Using VASP 6.6.1, the net spin moment per atom and band gap on the k-point mesh of 13 crystals that contain manganese were calculated with r2SCAN. The results are set out in the table below. Before these calculations, the structures were relaxed with PBE+U. Gaps under 0.1 eV are given as zero. Note the difference in kind: the mean atomic mass comes from the formula, not from the calculations.

| crystal | net moment per atom (μB) | gap on the k-point mesh (eV) | mean atomic mass (u) |
|---|---|---|---|
| K2Na4MnO5 (Cmcm) | 0.25 | 1.13 | 25.42 |
| Na6Mn2FeO6 (C2/c) | 0.00 | 0.13 | 26.64 |
| V3Mn9O16 (C2) | 0.10 | 0.00 | 32.26 |
| KMn2O3 (R-3m) | 1.30 | 0.00 | 32.83 |
| MnZn2As2O9 (I4cm) | 0.21 | 0.00 | 34.25 |
| Mn2Ag2B2O7 (P-31c) | 0.61 | 0.00 | 35.33 |
| Sr5V2Mn3O15 (P1) | 0.04 | 0.16 | 37.79 |
| Hf2MnCu2F14 (P1) | 0.36 | 0.00 | 42.37 |
| MnRh2O4 (spinel) | 0.00 | 1.35 | 46.39 |
| Cs3Mn2ZnF9 (P6_3/mmc) | 0.00 | 3.44 | 49.66 |
| Rb3MnPtO4 (Cmcm) | 0.00 | 1.20 | 63.38 |
| Mn2Tl3F7 (I4/mmm) | 0.00 | 2.49 | 71.33 |
| Mn2Pb3O6 (R-3c) | 0.18 | 0.58 | 75.22 |

There is a tendency for band gap on the k-point mesh and net spin moment per atom to run in opposite directions: a larger band gap on the k-point mesh generally comes with a smaller net spin moment per atom. Compare K2Na4MnO5 with Na6Mn2FeO6. The band gap on the k-point mesh of K2Na4MnO5 is 1.13 eV, that of Na6Mn2FeO6 0.13 eV, and yet the net spin moment per atom of K2Na4MnO5 (0.25 μB) is larger than that of Na6Mn2FeO6 (0.00 μB).